We calculate the density of states near the Fermi level and mean nearest-neighbour distance of 6 films that contain carbon with r2SCAN in GPAW 26.7.0, and the table below gives the results.

| crystal | crystal structure | film | DOS within 0.2 eV of the Fermi level (states/eV per atom) | mean nearest-neighbour distance (Å) |
|---|---|---|---|---|
| Hf2TaC3(010) | Immm | 9.1 Å | 0.192 | 2.216 |
| GeC(001) | rock salt | 10.8 Å | 0.303 | 2.140 |
| TaC(001) | rock salt | 8.9 Å | 0.273 | 2.129 |
| TiC(001) | rock salt | 12.9 Å | 0.120 | 2.128 |
| Si3C(11-20) | P3m1 | 10.1 Å | 0.104 | 1.994 |
| YC2(001) | I4/mmm | 15.4 Å | 0.303 | 1.663 |

Sorting by density of states near the Fermi level leaves the mean nearest-neighbour distance without a clear pattern.